## Band gap, effective electron mass and effective hole mass in crystals of space group Cm

For 9 crystals of space group Cm, the table gives the band gap, effective electron mass and effective hole mass as calculated with PBEsol in Quantum ESPRESSO 7.5.

| crystal | band gap (eV) | electron mass (mₑ) | hole mass (mₑ) |
|---|---|---|---|
| CsRbK2Se6 | 0.68 | 0.51 | 1.4 |
| NaLiSi4N6 | 4.50 | 0.47 | 2.3 |
| Al2Se2S | 1.21 | 0.38 | 0.8 |
| Cd2PbTe2Se | 0.79 | 0.31 | 0.6 |
| Al3Ga2Sb2As3 | 0.82 | 0.25 | 0.2 |
| YAlGaInN4 | 1.20 | 0.19 | 1.7 |
| AlGa5In2N8 | 1.14 | 0.14 | 0.4 |
| Al3GaIn2As3P3 | 1.25 | 0.10 | 0.2 |
| Zn6Te5Se | 1.05 | 0.09 | 0.2 |

Where the effective electron mass is larger, the effective hole mass tends to be larger too. Compare Al2Se2S and YAlGaInN4. The effective electron mass of Al2Se2S is larger, 0.38 mₑ against 0.19 mₑ, but its effective hole mass is smaller: 0.8 mₑ against 1.7 mₑ.

The effective electron mass is largest for CsRbK2Se6 and smallest for Zn6Te5Se: 0.51 mₑ against 0.09 mₑ. Splitting the table, we find a mean effective electron mass of 0.14 mₑ among the 3 crystals that contain indium and 0.34 mₑ among the remaining ones. PBEsol usually gives band gaps that are smaller than the measured values. We cannot tell from such calculations whether every crystal here can be made. A few of them exist only on paper.